**Calculated transverse speed of sound, longitudinal speed of sound and mean nearest-neighbour distance of crystals of four elements**

For 16 crystals of four elements, the transverse speed of sound, longitudinal speed of sound and mean nearest-neighbour distance were calculated with SevenNet-l3i5, using SevenNet, and are listed below. The mean atomic mass requires no calculation. It is fixed by the formula.

| crystal | structure | transverse speed of sound (km/s) | longitudinal speed of sound (km/s) | mean atomic mass (u) | mean nearest-neighbour distance (Å) |
|---|---|---|---|---|---|
| Ti3V3Si2C4 | P3m1 | 4.32 | 8.1 | 33 | 2.1553 |
| TiTa2V2C5 | I4/mmm | 4.23 | 7.6 | 57 | 2.1163 |
| Zr2HfTiN4 | Pmm2 | 3.89 | 7.1 | 58 | 2.2538 |
| TaNbAl2O8 | Cm | 3.72 | 7.2 | 38 | 1.8818 |
| Ba3SrZr4O12 | Pm | 3.66 | 6.5 | 53 | 2.2527 |
| ZrHfGe2O8 | I-4m2 | 3.65 | 7.0 | 45 | 1.8268 |
| Ca6SiGeO2 | P4/mmm | 3.60 | 6.4 | 37 | 2.5549 |
| Ba2YNbO6 | P4/mmm | 3.52 | 6.2 | 55 | 2.2482 |
| Mg2TiSn3O10 | Cm | 3.44 | 6.6 | 38 | 2.0012 |
| Mg3Zn4CdO8 | R-3m | 3.11 | 6.4 | 36 | 2.1558 |
| CsAlSiO4 | P1 | 2.86 | 4.9 | 36 | 1.8476 |
| Ni3RuSi3Ge | Pm | 2.73 | 6.0 | 54 | 2.3409 |
| Mg2Zn5CdO8 | Pm | 2.70 | 5.9 | 38 | 2.0099 |
| HfCoNiSi2 | I-4m2 | 2.46 | 5.6 | 70 | 2.3813 |
| Al3BiAs2O12 | C2 | 2.08 | 3.6 | 35 | 1.7496 |
| Zn4TeSeS2 | P3m1 | 1.97 | 4.1 | 67 | 2.4216 |

- Of all entries, Ti3V3Si2C4 has the highest transverse speed of sound (4.32 km/s) and Zn4TeSeS2 the lowest transverse speed of sound (1.97 km/s).
- The transverse speed of sound and the longitudinal speed of sound tend to rise together: where the transverse speed of sound is higher, the longitudinal speed of sound is mostly higher as well.
- Ca6SiGeO2 and Mg2TiSn3O10 depart from this tendency. The transverse speed of sound of Ca6SiGeO2 is higher (3.60 km/s against 3.44 km/s), but its longitudinal speed of sound is lower (6.4 km/s against 6.6 km/s).
- Splitting the table gives 4 crystals that contain titanium, with a mean transverse speed of sound of 3.97 km/s. The other crystals average 3.00 km/s.

Not all of these crystals are necessarily possible to make. Calculations of this type cannot decide that, and some exist only on paper.